### Calculated density of states near the Fermi level and maximum zone-centre phonon frequency without LO shift for crystals that contain titanium

This table lists the density of states near the Fermi level and maximum zone-centre phonon frequency without LO shift of 9 crystals that contain titanium. The values were calculated with LDA in CP2K.

```
crystal  structure  DOS within 0.2 eV of the Fermi level (states/eV per atom)  max. phonon at Γ, no LO shift (cm⁻¹)
Ti2InAg       P4mm                                                      1.001                                   270
TiSnSe4       C2/m                                                      0.346                                   278
TiSi        P4/nmm                                                      0.981                                   306
TiSe2    CdI2 type                                                      0.311                                   315
ZrTiSi2     P2_1/m                                                      0.289                                   428
TiSi2         Fddd                                                      0.353                                   446
TiN      rock salt                                                      0.386                                   554
KTi2PC        P4mm                                                      0.317                                   612
TiH2      fluorite                                                      0.555                                  1344
```

I could not find a clear trend between the density of states near the Fermi level and the maximum zone-centre phonon frequency without LO shift in this table. Of all crystals in the table, Ti2InAg has the highest density of states near the Fermi level, at 1.001 states/eV per atom. ZrTiSi2 has the lowest density of states near the Fermi level, at 0.289 states/eV per atom.